## The density, minimum direct gap and effective electron mass of crystals that contain indium from calculation

Below are the density, minimum direct gap and effective electron mass of 12 crystals that contain indium, all calculated with r2SCAN using VASP.

| crystal | structure | density (g/cm³) | minimum direct gap (eV) | electron mass (mₑ) |
|---|---|---|---|---|
| Al2InAs3 | Imm2 | 4.44 | 1.63 | 0.10 |
| Lu3InO6 | Pm | 8.69 | 2.59 | 0.39 |
| AlGaIn2S6 | P-6m2 | 4.12 | 0.77 | 0.15 |
| InAlN2 | P-6m2 | 5.59 | 1.79 | 0.16 |
| Al2GaInO6 | Cm | 5.15 | 3.17 | 0.32 |
| MgZn2GaInO6 | Pm | 5.53 | 1.38 | 0.24 |
| AlInCu2Se4 | P-3m1 | 5.03 | 1.16 | 0.32 |
| GaInO3 | R3m | 6.34 | 1.29 | 0.16 |
| AlGa2InSb4 | Pmm2 | 5.22 | 0.53 | 0.03 |
| Al2GaInSb4 | Cm | 4.91 | 0.74 | 0.07 |
| ScZn4InO7 | P6_3/mmc | 5.49 | 1.76 | 0.25 |
| Ga2InAsP2 | Cm | 4.75 | 1.30 | 0.08 |

- At the top of the minimum direct gap range is Al2GaInO6 with 3.17 eV, and at the bottom is AlGa2InSb4 with 0.53 eV.
- Crystals with a larger effective electron mass mostly have a larger minimum direct gap as well.
- The tendency does not hold for AlInCu2Se4 and Al2InAs3. With 0.32 mₑ against 0.10 mₑ, AlInCu2Se4 has the larger effective electron mass, but its minimum direct gap, 1.16 eV, is smaller than that of Al2InAs3, 1.63 eV.
- The 5 crystals that contain oxygen have a mean minimum direct gap of 2.04 eV, the others a mean of 1.13 eV.